### Formation energy, mean nearest-neighbour distance and density of crystals that contain tungsten

Using LDA as implemented in GPAW, we computed the formation energy, mean nearest-neighbour distance and density of 15 crystals that contain tungsten, and the table shows them side by side.

| crystal | structure | formation energy (eV/atom) | mean nearest-neighbour distance (Å) | density (g/cm³) |
|---|---|---|---|---|
| WN | rock salt | -0.14 | 2.1384 | 16.799 |
| TaWSi2Ge2 | P4mm | -0.29 | 2.6448 | 10.920 |
| VW2N3 | R32 | -0.96 | 2.1079 | 13.704 |
| WMoN2 | P6_3/mmc | -0.72 | 2.1406 | 13.233 |
| VW2 | I4/mmm | -0.10 | 2.6403 | 16.137 |
| NbWO4 | I-4m2 | -2.60 | 1.9658 | 8.787 |
| Nb2W3Mo2 | C2/m | -0.07 | 2.7128 | 14.086 |
| BeWO4 | F-43m | -2.61 | 1.6275 | 3.679 |
| TaW3 | Fm-3m | -0.10 | 2.7328 | 19.355 |
| TiVWC | P6_3mc | -0.16 | 2.2482 | 9.783 |
| AgIrWMo | Pmm2 | 0.14 | 2.7271 | 16.343 |
| CoNiIrW | Pmmm | -0.15 | 2.5514 | 16.854 |
| W2Si3Ge | Aem2 | -0.31 | 2.5829 | 10.729 |
| NbWMo2 | Heusler | -0.11 | 2.7214 | 12.540 |
| TaNbW2O8 | Cmmm | -2.64 | 1.9747 | 9.660 |

As a rule, though not without exceptions, the mean nearest-neighbour distance is larger where the formation energy is higher. One pair that goes against it is WN and W2Si3Ge. Although WN has the higher formation energy, -0.14 eV/atom compared with -0.31 eV/atom, its mean nearest-neighbour distance of 2.1384 Å is smaller than the 2.5829 Å of W2Si3Ge.

LDA tends to underestimate volumes slightly, and the densities are correspondingly slightly high.